Table of band gaps for crystals that contain cadmium

For this exercise we computed the band gaps of 12 crystals that contain cadmium with r2SCAN, using VASP, and collected the results in the following table. The crystal structures used here had been relaxed beforehand with rev-vdW-DF2. Unlike the other columns, the mean atomic mass was not calculated but simply follows from the formula of each crystal.

\begin{tabular}{lrr}
\hline
crystal & mean atomic mass (u) & band gap (eV) \\
\hline
ZnCdSeS (P-6m2) & 72.21 & 1.63 \\
Cd4TeSeS2 (P4mm) & 90.04 & 0.00 \\
CdCu2Ge3O6 (P4mm) & 46.12 & 0.00 \\
CdSn3S4 (C2/m) & 74.60 & 0.41 \\
Mg2CdPbO4 (P4mm) & 54.03 & 0.53 \\
CdPbSeS (P6\_3mc) & 107.66 & 1.39 \\
CdCu2Pb3O6 (P4mm) & 79.76 & 0.00 \\
Cd2PCl (P4mm) & 72.81 & 1.43 \\
Sc4CdTe7 (P-3m1) & 98.79 & 0.54 \\
Mg2CdSnO4 (P4mm) & 42.97 & 0.69 \\
Mg2CdGeO4 (P4mm) & 37.21 & 0.69 \\
CdSnS2 (P4mm) & 73.81 & 0.00 \\
\hline
\end{tabular}

If you compare the mean atomic mass with the band gap, you will not find a consistent pattern in this table. If we split the table into the 3 crystals that contain selenium and the remaining ones, the mean band gap is 1.01 eV for the first group and 0.48 eV for the second. In mean atomic mass, Cd2PCl and CdSnS2 hardly differ (72.81 u against 73.81 u). In band gap, however, they do: 1.43 eV for Cd2PCl, 0.00 eV for CdSnS2.